# Results for crystals of four elements: maximum zone-centre phonon frequency without LO shift and shear modulus

Here we have 12 crystals of four elements. Their maximum zone-centre phonon frequency without LO shift and shear modulus were computed with PET-OMat-S, using UPET 0.3.1.

| crystal | structure | max. phonon at Γ, no LO shift (cm⁻¹) | shear modulus (GPa) |
|---|---|---|---|
| ZnCu2GeSe4 | I-4 | 242 | 27.87 |
| MnCrSeS | P3m1 | 251 | 33.16 |
| NaScZn4P4 | P2/m | 330 | 43.74 |
| Hf3CoNi2P3 | Amm2 | 377 | 72.63 |
| TiTaPt2Si4 | P2/m | 392 | 72.49 |
| BeAg2SnS4 | I-4 | 492 | 20.93 |
| Y3Sc2GaN6 | P3m1 | 594 | 80.96 |
| Mn3Co3Ni2N2 | P4mm | 669 | 66.05 |
| ZrNb3C2N2 | P3m1 | 690 | 133.73 |
| Ti6VC2N5 | R3m | 690 | 164.59 |
| LiHf2FeO6 | R3 | 690 | 66.90 |
| Sc2AlGa3N6 | P2/m | 692 | 109.21 |

Looking at the maximum zone-centre phonon frequency without LO shift, Sc2AlGa3N6 sits at the top with 692 cm⁻¹, while ZnCu2GeSe4 is at the bottom with 242 cm⁻¹. As a rule, crystals with a higher shear modulus here also have a higher maximum zone-centre phonon frequency without LO shift, though not every pair follows it.

The tendency does not hold for NaScZn4P4 compared with BeAg2SnS4. Although the shear modulus of NaScZn4P4 is higher, at 43.74 GPa against 20.93 GPa, its maximum zone-centre phonon frequency without LO shift of 330 cm⁻¹ is lower than the 492 cm⁻¹ of BeAg2SnS4. Taking the 5 crystals that contain nitrogen on their own gives a mean maximum zone-centre phonon frequency without LO shift of 667 cm⁻¹, against 396 cm⁻¹ for the others.